The table below lists the Poisson's ratio and maximum zone-centre phonon frequency without LO shift of 16 crystals that contain nitrogen, calculated with PET-OMAD-S in UPET.

\begin{tabular}{lrrr}
\hline
crystal & structure & Poisson's ratio & max. phonon at Γ, no LO shift (cm⁻¹) \\
\hline
VN & rock salt & 0.29 & 403.44 \\
ZrHf2Ti2N5 & Imm2 & 0.26 & 575.37 \\
Zr3CN2 & C2/m & 0.24 & 588.52 \\
WMo3N4 & C2/m & 0.26 & 630.37 \\
TaVN2 & P-6m2 & 0.22 & 637.42 \\
YSc2GaN4 & R3m & 0.29 & 644.41 \\
Ta2NbCN2 & P-6m2 & 0.25 & 653.62 \\
ZrTaN2 & Pmma & 0.26 & 655.63 \\
NbW2CN2 & Amm2 & 0.27 & 657.01 \\
ZrHfTiN3 & P-6m2 & 0.25 & 666.25 \\
ScAl2BiN4 & R-3m & 0.26 & 666.72 \\
V3MoN4 & P-6m2 & 0.21 & 674.88 \\
Hf2Ti2C3N & R3m & 0.20 & 696.36 \\
YAlN2 & R3m & 0.36 & 702.78 \\
Sc4Al3GaN8 & Pm & 0.21 & 757.52 \\
KN3 & P4/mmm & 0.38 & 2153.35 \\
\hline
\end{tabular}

There is no evident relation in this table between the Poisson's ratio of a crystal and its maximum zone-centre phonon frequency without LO shift. The highest Poisson's ratio in the table belongs to KN3, at 0.38, while the lowest is that of Hf2Ti2C3N, at 0.20. Calculations of this kind do not establish whether all of these crystals can be synthesised, and some of them exist only on paper.